For 10 crystals of space group R-3, maximum atomic spin moment and band gap were computed at the r2SCAN+rVV10 level with the unnamed plane-wave code, as listed below. Mean atomic mass needs no calculation. The formula fixes it.

```
crystal    max. spin moment of an atom (μB)  mean atomic mass (u)  band gap (eV)
La2MnZnO6                              2.61                    49           2.41
CoSnO3                                 2.63                    45           0.68
MnGeTe3                                4.24                   102           0.00
CrCl3                                  2.70                    40           2.42
CaLa2MnO6                              2.63                    47           3.07
CrI3                                   3.07                   108           1.32
MnFeC2O6                               4.25                    23           0.00
ZnFeC2O6                               3.47                    24           0.00
FeBr3                                  3.90                    74           1.11
CrBr3                                  2.85                    73           2.02
```

Band gap down the group, one element varied: CrCl3 2.42 eV, CrBr3 2.02 eV, CrI3 1.32 eV. Each step is a decrease. The band gap and the maximum atomic spin moment tend to move in opposite directions across the table. Counterexample: CrBr3, band gap 2.02 eV, maximum atomic spin moment 2.85 μB, against CoSnO3, band gap 0.68 eV, maximum atomic spin moment 2.63 μB. The band gap is larger for CrBr3, the maximum atomic spin moment larger. Averaged over the 3 crystals that contain iron, the band gap is 0.37 eV. The remaining entries average 1.70 eV.